# Crystals of three elements compared by band gaps

Calculated with mBJ in VASP 6.6.1, the band gaps of 10 crystals of three elements are collected in the table below. Prior to the calculations, each structure was relaxed with r2SCAN. The mean atomic mass is not a calculated result. It follows directly from the formula.

| crystal | structure | band gap (eV) | mean atomic mass (u) |
|---|---|---|---|
| ScNiSb | half-Heusler | 0.268 | 75.14 |
| AlIn2N3 | C2/m | 1.649 | 49.77 |
| Cd2SiO4 | I4/mmm | 2.732 | 45.27 |
| Zn3BeTe4 | P-43m | 2.733 | 89.44 |
| BaMnO3 | R3m | 2.770 | 48.05 |
| TiWO5 | C2 | 3.089 | 44.53 |
| PbZrO3 | P4mm | 3.269 | 69.28 |
| Zr3SnO8 | C2/m | 3.855 | 43.36 |
| Mg2SeS | P-4m2 | 4.269 | 39.91 |
| LiScO2 | I4_1/amd | 5.235 | 20.97 |

Band gap and mean atomic mass tend to move in opposite directions here, with some exceptions. One exception: PbZrO3 has the larger band gap (3.269 eV against 2.732 eV for Cd2SiO4), yet its mean atomic mass (69.28 u) is higher than that of Cd2SiO4 (45.27 u).